Using PBE in VASP, I worked out the formation energy and maximum atomic spin moment for 16 crystals that contain vanadium, and these calculated values make up the table below.

| crystal | structure | formation energy (eV/atom) | max. spin moment of an atom (μB) |
|---|---|---|---|
| VMnB2O6 | R-3 | -2.180 | 4.21 |
| LuV2Zn9 | I4_1/amd | -0.002 | 1.68 |
| NbVWO6 | Cm | -2.216 | 1.66 |
| VCrNi3Sb4 | P6_3/mmc | -0.116 | 1.45 |
| V4Co11Si5 | R-3m | -0.404 | 1.39 |
| V4Ni4Si3Sn | P-43m | -0.240 | 1.21 |
| Nb2VMn8Al | P3m1 | -0.155 | 0.99 |
| SrVS3 | P6_3/mmc | -1.270 | 0.84 |
| ScVIr6B | F-43m | -0.565 | 0.59 |
| VFeSi | Pnma | -0.477 | 0.21 |
| V3Pd2Ir | Pmma | -0.303 | 0.10 |
| Lu3V3C5 | P6_3/mmc | -0.331 | 0.01 |
| TaVCo | Amm2 | -0.224 | 0.00 |
| V2Al3Cu2Ge5 | Cmcm | -0.061 | 0.00 |
| V9CrGa4Fe2 | Pm | -0.194 | 0.00 |
| Ti5VSn3 | P6_3/mcm | -0.279 | 0.00 |

The formation energy ranges from -2.216 eV/atom for NbVWO6 up to -0.002 eV/atom for LuV2Zn9. The maximum atomic spin moment and the formation energy do not appear to be related in any obvious way here. LuV2Zn9 and NbVWO6 have almost the same maximum atomic spin moment (1.68 μB and 1.66 μB), but their formation energy differs clearly, at -0.002 eV/atom and -2.216 eV/atom.